For 7 crystals that contain tellurium, we calculated the basal-plane Drude plasma energy and elastic constant C12 with PBE+D3(BJ), using VASP 6.6.1. The results are collected in the table below.

<table>
<tr><th>crystal</th><th>basal-plane Drude plasma energy (eV)</th><th>C12 (GPa)</th></tr>
<tr><td>PtTeSe (P3m1)</td><td>4.2</td><td>60</td></tr>
<tr><td>PdTe2 (CdI2 type)</td><td>6.1</td><td>53</td></tr>
<tr><td>Sn2TeSeS2 (P3m1)</td><td>2.9</td><td>43</td></tr>
<tr><td>ReMoTe2S2 (P3m1)</td><td>2.5</td><td>30</td></tr>
<tr><td>TiTe2 (CdI2 type)</td><td>3.9</td><td>24</td></tr>
<tr><td>Hf2TeSeS2 (P3m1)</td><td>2.7</td><td>20</td></tr>
<tr><td>ZrTeSe (P3m1)</td><td>2.7</td><td>16</td></tr>
</table>

As a rule, the elastic constant C12 tends to be higher where the basal-plane Drude plasma energy is higher. Compare Hf2TeSeS2 and ReMoTe2S2: Hf2TeSeS2 has a higher basal-plane Drude plasma energy, 2.7 eV against 2.5 eV, and still its elastic constant C12 of 20 GPa is lower than the 30 GPa of ReMoTe2S2. At the top of the range in elastic constant C12 sits PtTeSe with 60 GPa, and at the bottom ZrTeSe with 16 GPa.